A table of band gap, density, formation energy and lattice parameter a for crystals of space group R3c that contain oxygen

The table below lists the band gap, density, formation energy and lattice parameter a of 9 crystals of space group R3c that contain oxygen. All values were calculated with PBE using Quantum ESPRESSO.

| crystal | band gap (eV) | density (g/cm³) | formation energy (eV/atom) | a (Å) |
|---|---|---|---|---|
| RuBiO3 | 0.00 | 9.6 | -0.897 | 5.7944 |
| NiBiO3 | 0.00 | 9.0 | -0.932 | 5.4994 |
| CrInO3 | 0.85 | 6.3 | -1.709 | 5.3057 |
| CrGaO3 | 1.47 | 5.6 | -1.858 | 5.0525 |
| TaAgO3 | 1.95 | 9.0 | -1.984 | 5.5666 |
| CrAlO3 | 1.77 | 4.5 | -2.443 | 4.9295 |
| ScGaO3 | 3.63 | 4.9 | -2.628 | 5.2212 |
| ScCrO3 | 1.40 | 4.5 | -2.723 | 5.1906 |
| TiAlO3 | 0.00 | 4.2 | -2.806 | 5.0014 |

The lattice parameter a of RuBiO3, 5.7944 Å, is the largest in the table, while that of CrAlO3, 4.9295 Å, is the smallest. There is a tendency in the table for the density to be higher where the lattice parameter a is larger.

ScGaO3 and CrGaO3 are one example that goes against this tendency. ScGaO3 has the larger lattice parameter a (5.2212 Å against 5.0525 Å), but its density is lower: 4.9 g/cm³ against 5.6 g/cm³. A clear trend appears in CrAlO3 4.9295 Å, CrGaO3 5.0525 Å, CrInO3 5.3057 Å, where only one element changes down a group: the lattice parameter a increases from each crystal to the next. The mean lattice parameter a is 5.1196 Å for the 4 crystals that contain chromium, and 5.4166 Å for those that do not.

PBE usually gives volumes slightly larger than measured, and so densities slightly too low.